### Calculated shear modulus and formation energy of crystals with the rock-salt structure that contain sulfur

The values in the table were not taken from experiment but calculated with PBEsol in Quantum ESPRESSO: they gave the shear modulus and formation energy of 8 crystals with the rock-salt structure that contain sulfur.

| crystal | shear modulus (GPa) | formation energy (eV/atom) |
|---|---|---|
| SrS | 34.65 | -2.211 |
| NiS | 54.81 | -0.316 |
| CaS | 42.12 | -2.226 |
| LaS | 43.50 | -2.249 |
| InS | 15.08 | -0.460 |
| MgS | 54.93 | -1.497 |
| BaS | 26.08 | -2.137 |
| SnS | 33.79 | -0.472 |

The formation energy was highest for NiS and lowest for LaS, with values of -0.316 eV/atom and -2.249 eV/atom. The formation energy did not follow the shear modulus in any clear way here. The values MgS -1.497 eV/atom, CaS -2.226 eV/atom, SrS -2.211 eV/atom, BaS -2.137 eV/atom showed that the formation energy did not simply rise or fall as one element was taken further down its group. Although their shear moduli were close (54.81 GPa for NiS, 54.93 GPa for MgS), the formation energies differed clearly: -0.316 eV/atom against -1.497 eV/atom.